**Computed heat capacity at 300 K, elastic constant C12 and maximum zone-centre phonon frequency without LO shift for a set of crystals of space group P-4m2**

The following table holds the heat capacity at 300 K, elastic constant C12 and maximum zone-centre phonon frequency without LO shift of 11 crystals of space group P-4m2. The values come from calculations in Quantum ESPRESSO 7.5 with PBEsol.

| crystal | isobaric heat capacity at 300 K (J/(K·mol of atoms)) | C12 (GPa) | max. phonon at Γ, no LO shift (cm⁻¹) |
|---|---|---|---|
| TiAlN2 | 18.3 | 103 | 657.95 |
| InBP2 | 20.1 | 39 | 637.60 |
| ZnCdO2 | 20.8 | 79 | 493.20 |
| AlInP2 | 21.7 | 35 | 415.09 |
| GaAl3As4 | 22.4 | 29 | 385.33 |
| ZnHgS2 | 23.1 | 40 | 299.45 |
| Zn2SeS | 23.2 | 35 | 286.98 |
| CdHgS2 | 23.3 | 40 | 278.34 |
| MgZnTe2 | 23.8 | 22 | 275.60 |
| Zn2TeSe | 24.0 | 28 | 197.11 |
| HgCdSe2 | 24.2 | 33 | 180.14 |

- Crystals with a higher heat capacity at 300 K tend to have a lower elastic constant C12.
- The tendency does not hold for CdHgS2 compared with AlInP2. Although the heat capacity at 300 K of CdHgS2 is higher, at 23.3 J/(K·mol of atoms) against 21.7 J/(K·mol of atoms), its elastic constant C12 of 40 GPa is higher than the 35 GPa of AlInP2.
- TiAlN2 shows the highest elastic constant C12 in the table, 103 GPa. The lowest elastic constant C12, 22 GPa, belongs to MgZnTe2.